## Calculated electron affinity, band gap and ionisation energy for films with (11-20) faces

For 20 films with (11-20) faces the table gives electron affinity, band gap and ionisation energy. The numbers were calculated with r2SCAN, run in VASP. The crystal structures were relaxed beforehand with PBE, a different method from the one used here.

| crystal | crystal structure | film | electron affinity (eV) | band gap (eV) | ionisation energy (eV) |
|---|---|---|---|---|---|
| MgSiN2(11-20) | P3m1 | 6.2 Å | 2.91 | 2.3 | 5.2 |
| AlN(11-20) | wurtzite | 6.3 Å | 2.79 | 3.3 | 6.1 |
| Ca2Zn2SeS3(11-20) | P3m1 | 6.3 Å | 2.56 | 2.9 | 5.4 |
| AlInP2(11-20) | R3m | 10.1 Å | 4.27 | 1.4 | 5.7 |
| AlAgO2(11-20) | R-3m | 8.7 Å | 3.66 | 1.8 | 5.4 |
| AlIn4As3P2(11-20) | R3m | 8.5 Å | 3.93 | 1.4 | 5.4 |
| ScAlN2(11-20) | – | 9 Å, Al at the surface | 2.56 | 1.4 | 3.9 |
| Cd2SeS(11-20) | R-3m | 4.0 Å | 4.21 | 1.4 | 5.6 |
| Al3GaAs3P(11-20) | R3m | 10.0 Å | 4.44 | 1.2 | 5.6 |
| GaIn2SbP2(11-20) | P3m1 | 6.4 Å | 4.50 | 0.7 | 5.2 |
| Al2CS(11-20) | P3m1 | 6.9 Å | 3.15 | 1.9 | 5.0 |
| LiCl(11-20) | wurtzite | 13.7 Å | 1.37 | 6.6 | 7.9 |
| In2AsP(11-20) | R3m | 8.6 Å | 4.01 | 1.3 | 5.3 |
| GaInTe2(11-20) | R-3m | 4.3 Å | 4.72 | 0.8 | 5.5 |
| LiTaO3(11-20) | R3c | 10.4 Å | 3.11 | 3.9 | 7.0 |
| Ga2AsN(11-20) | P3m1 | 5.4 Å | 4.54 | 0.7 | 5.3 |
| Ga5As3P2(11-20) | R3m | 6.0 Å | 4.77 | 0.6 | 5.4 |
| BeSe(11-20) | – | 11 Å, Se at the surface | 2.75 | 3.6 | 6.4 |
| InAlN2(11-20) | P3m1 | 10.0 Å | 4.13 | 1.3 | 5.4 |
| Si2GeSn(11-20) | P3m1 | 4.1 Å, H-capped | 2.61 | 3.0 | 5.6 |

The band gap spans from Ga5As3P2(11-20), at 0.6 eV, to LiCl(11-20), at 6.6 eV. Crystals with a larger electron affinity tend to have a smaller band gap, though not in every case. The trend fails for LiTaO3(11-20) and ScAlN2(11-20). LiTaO3(11-20) leads in electron affinity, 3.11 eV to 2.56 eV, and yet its band gap of 3.9 eV is larger than the 1.4 eV of ScAlN2(11-20). For the 5 crystals that contain gallium, the mean band gap comes to 0.8 eV. The others average 2.5 eV.